Calculations with the unnamed code at the PBE level supply the substitution energy, change in volume per atom and distance to the site's neighbours of the 6 point defects in crystals that contain gold assembled in the table.

```
crystal,crystal structure,defect,substitution energy (eV),change in volume (%),mean distance to neighbours (Å)
AuGe2SbTe5,P3m1,"I-doped, cell of 36 atoms",-0.17,1.94,3.16
Cd8Au5,I-43m,"Ag-doped, cell of 26 atoms",0.15,0.09,3.09
TiAu4,I4/m,"Nb-doped, cell of 30 atoms",1.35,0.44,2.90
In2Au,antifluorite,"Ag-doped, cell of 24 atoms",0.66,0.16,2.90
Ni2AuSn,P4/mmm,"Cd-doped, cell of 32 atoms",0.06,-0.19,2.81
Cu8Ag3AuSn4,Cm,"Li-doped, cell of 32 atoms",-0.81,-1.04,2.81
```

In most of these crystals a larger distance to the site's neighbours is matched by a larger change in volume per atom, although this holds as a tendency rather than a rule. One pair that goes against it is Ag-doped Cd8Au5 and Nb-doped TiAu4. Although Ag-doped Cd8Au5 has the larger distance to the site's neighbours, 3.09 Å compared with 2.90 Å, its change in volume per atom of 0.09 % is smaller than the 0.44 % of Nb-doped TiAu4.

The defect energies are for neutral defects, with atoms exchanged with the pure elements.